**Table of work function and surface energy for films with (001) faces**

For 9 films with (001) faces, the work function and surface energy were calculated with r2SCAN using the unnamed plane-wave code, and the results are given below.

| crystal | crystal structure | film | work function (eV) | surface energy (J/m²) |
|---|---|---|---|---|
| Cu3Sn(001) | Pmmn | 4.8 Å | 4.540 | 0.8 |
| NbPt8(001) | I4/mmm | 5.9 Å | 5.269 | 2.3 |
| FeCo4Ni4(001) | I4/mmm | 3.5 Å | 4.638 | 2.4 |
| YGe3(001) | Cmcm | 9.7 Å | 4.087 | 1.0 |
| NiSi(001) | Pmmn | 4.7 Å | 4.585 | 1.8 |
| V4Pd5(001) | I4/mmm | 7.4 Å | 4.334 | 2.0 |
| Y(001) | fcc | 5.0 Å | 2.575 | 1.0 |
| YbTe(001) | rock salt | 9.3 Å | 2.839 | 0.4 |
| CuAsS(001) | Pnma | 10.7 Å | 4.989 | 1.1 |

NbPt8(001) has the largest work function, 5.269 eV, while Y(001) has the smallest, 2.575 eV. The work function and the surface energy tend to rise together: a larger work function usually goes with a higher surface energy. CuAsS(001) departs from this pattern relative to V4Pd5(001). Its work function is larger, 4.989 eV against 4.334 eV, while its surface energy is lower, 1.1 J/m² against 2.0 J/m².